### Minimum direct gap and electron affinity: values for films that contain rubidium

Listed here are 11 films that contain rubidium with their minimum direct gap and electron affinity. The values were calculated with r2SCAN, using the unnamed code.

| crystal | crystal structure | film | minimum direct gap (eV) | electron affinity (eV) |
|---|---|---|---|---|
| RbKY2F8(11-20) | – | 8 Å, Rb at the surface | 7.23 | 0.68 |
| RbBH4(001) | – | 10 Å, H at the surface | 6.38 | 0.48 |
| Rb3B3H8F4(001) | – | 10 Å, F at the surface | 6.06 | 0.60 |
| RbCl(001) | rock salt | 16.7 Å | 5.47 | 0.84 |
| Rb2K3Cl5(110) | – | 11 Å, Rb at the surface | 5.06 | 0.74 |
| RbSrCO3F(11-20) | P-6m2 | 10.5 Å | 4.30 | 1.23 |
| Rb2Se(110) | antifluorite | 5.7 Å | 2.10 | 1.20 |
| RbGaSbH(11-20) | P3m1 | 10.9 Å | 1.94 | 2.46 |
| Rb2SiI5Br(100) | I4mm | 7.9 Å | 1.06 | 4.95 |
| RbPb2AsBr2(11-20) | P-6m2 | 6.4 Å | 0.88 | 3.77 |
| Rb3As(0001) | P6_3/mmc | 16.3 Å | 0.45 | 1.66 |

In this table the largest electron affinity belongs to Rb2SiI5Br(100) (4.95 eV) and the smallest to RbBH4(001) (0.48 eV). There is a general tendency for the minimum direct gap to be smaller in crystals with a larger electron affinity. Compared with Rb3As(0001), Rb2SiI5Br(100) has the larger electron affinity (4.95 eV against 1.66 eV) and yet the larger minimum direct gap (1.06 eV against 0.45 eV).